### Results for crystals that contain silver: densities

The table below lists the densities of 14 crystals that contain silver, as calculated with r2SCAN in the unnamed code. The mean atomic mass is not a calculated result. It follows directly from the chemical formula.

| crystal | structure | mean atomic mass (u) | density (g/cm³) |
|---|---|---|---|
| Al4Ag | I4/m | 43 | 4.4 |
| AlAg | P2_13 | 67 | 6.7 |
| Ag2O | CdI2 type | 77 | 9.0 |
| MgAg2 | cubic Laves | 80 | 6.9 |
| Al2CdAg5 | Pmm2 | 88 | 8.6 |
| Cu2AgSn3 | R-3c | 99 | 8.1 |
| Cu2AgPt | I4/mmm | 108 | 12.9 |
| ScZrAg5Hg | Amm2 | 110 | 9.6 |
| Ag5Sn | R32 | 110 | 10.0 |
| In2Ag9Sn | P2/m | 110 | 9.9 |
| InAg | Pmma | 111 | 9.1 |
| CaZrAg2Pb2 | P-62m | 127 | 8.9 |
| LuAg | CsCl type | 141 | 10.6 |
| AgAu2Pt3 | C2 | 181 | 18.5 |

Of the crystals in the table, AgAu2Pt3 has the highest density, at 18.5 g/cm³, and Al4Ag has the lowest, at 4.4 g/cm³. A tendency is apparent: where the mean atomic mass is higher, the density is usually higher as well. This does not hold for CaZrAg2Pb2 and Cu2AgPt. The mean atomic mass is 127 u for CaZrAg2Pb2 and 108 u for Cu2AgPt, whereas the density is 8.9 g/cm³ for CaZrAg2Pb2 and 12.9 g/cm³ for Cu2AgPt, so that the density of CaZrAg2Pb2 is lower. The atoms of CaZrAg2Pb2 take up more room than those of Cu2AgPt, at 23.8 Å³ per atom compared with 13.8 Å³. This is why CaZrAg2Pb2 is the less dense of the two even though its atoms are heavier. A second exception is given by Cu2AgSn3 and Ag2O. Of the two, the higher mean atomic mass belongs to Cu2AgSn3 (99 u, against 77 u for Ag2O), while its density of 8.1 g/cm³ is nonetheless lower than the 9.0 g/cm³ of Ag2O. Although the atoms of Cu2AgSn3 are heavier, its density is lower than that of Ag2O. This follows from the larger volume per atom: 20.2 Å³ for Cu2AgSn3 and 14.2 Å³ for Ag2O.